# Table of elastic constant C12, formation energy, shear modulus and minimum direct gap, crystals that contain strontium

Set: 13 crystals that contain strontium. Quantities: elastic constant C12, formation energy, shear modulus and minimum direct gap. Source: PBEsol calculations in the unnamed code. Calculations of this kind do not show whether all of these crystals can be made. Some of them exist only on paper.

```
crystal             C12 (GPa)  formation energy (eV/atom)  shear modulus (GPa)  minimum direct gap (eV)
SrZrO2 (R3m)               94                     -2.4731                34.88                     0.67
SrPbO2 (P-3m1)             91                     -1.8231                27.27                     0.89
SrCu2S2 (I4/mmm)           33                     -0.9650                30.48                     1.00
SrCaTe2 (P4/mmm)           35                     -1.6821                23.31                     1.47
SrZnSn2O6 (R3)            125                     -1.9132                44.16                     1.86
Sr2CdSe2F2 (P-4m2)         24                     -2.4402                27.99                     1.90
SrMgO2 (P4/mmm)            72                     -2.4467                73.64                     1.96
Sr3BPO3 (P6_3/mmc)         39                     -2.3878                40.18                     2.28
Sr3MgO4 (P4/mmm)           62                     -2.6357                61.14                     2.97
SrCaO2 (P4/mmm)            65                     -2.8775                67.34                     3.23
Sr3V2O8 (R-3m)             53                     -2.9340                36.34                     3.82
SrCd2F6 (P-3m1)            73                     -2.7507                29.61                     4.05
Sr3P2O8 (R-3m)             65                     -2.9894                47.23                     5.76
```

In most cases, where the formation energy is higher, the minimum direct gap is smaller. Not all pairs follow the trend. SrZnSn2O6 has a higher formation energy than SrZrO2 (-1.9132 eV/atom vs. -2.4731 eV/atom). Its minimum direct gap is larger, though: 1.86 eV vs. 0.67 eV. Of all entries, Sr3P2O8 shows the largest minimum direct gap, 5.76 eV. At the other end is SrZrO2, with 0.67 eV.